# Results for crystals of space group P312 that contain oxygen: band gaps

For this table we calculated the band gaps of 8 crystals of space group P312 that contain oxygen, using PBE as implemented in Quantum ESPRESSO. Before these calculations, the crystal structures had been relaxed with PBEsol. Mean atomic masses are taken from the formulas and are not part of the calculated output.

| crystal | mean atomic mass (u) | band gap (eV) |
|---|---|---|
| CaTiMoO6 | 31 | 2.715 |
| CaHfMoO6 | 46 | 2.700 |
| CaMoSnO6 | 39 | 2.057 |
| SrBiSbO6 | 57 | 1.813 |
| Ti3O | 40 | 0.000 |
| Hf3O | 138 | 0.000 |
| Zr6CO | 72 | 0.000 |
| Hf6CO | 137 | 0.000 |

The 3 crystals that contain calcium have a mean band gap of 2.491 eV. The others average 0.363 eV. Looking at mean atomic mass and band gap side by side, most crystals with a higher mean atomic mass show a smaller band gap. One exception is SrBiSbO6. Its mean atomic mass is higher than that of Ti3O (57 u against 40 u), yet its band gap is larger (1.813 eV against 0.000 eV).